### Data brief on crystals that contain rhodium: longitudinal speed of sound, transverse speed of sound and Poisson's ratio

This brief covers 8 crystals that contain rhodium. The longitudinal speed of sound, transverse speed of sound and Poisson's ratio in the table come from my PBE calculations in SIESTA. The mean atomic mass needs no calculation. It is fixed by the formula.

| crystal | longitudinal speed of sound (km/s) | transverse speed of sound (km/s) | Poisson's ratio | mean atomic mass (u) |
|---|---|---|---|---|
| Al2FeRh (Heusler) | 6.99 | 4.01 | 0.255 | 53.18 |
| Al2RhOs (Heusler) | 6.10 | 3.49 | 0.256 | 86.78 |
| HfRh3 (Cu3Au type) | 5.31 | 2.94 | 0.279 | 121.81 |
| TaCoRhRu (Pmmm) | 5.78 | 3.19 | 0.282 | 110.97 |
| LiAl2Rh (Heusler) | 6.34 | 3.47 | 0.286 | 40.95 |
| AlRh (CsCl type) | 6.34 | 3.44 | 0.292 | 64.95 |
| Al4RhIr3 (Im-3m) | 5.50 | 2.95 | 0.298 | 98.44 |
| LiRhO2 (R-3m) | 5.44 | 2.79 | 0.322 | 35.46 |

Where the transverse speed of sound is higher, the Poisson's ratio is usually lower. AlRh and HfRh3 do not fit the tendency. With 3.44 km/s against 2.94 km/s, AlRh has the higher transverse speed of sound, while its Poisson's ratio of 0.292 is higher than the 0.279 of HfRh3.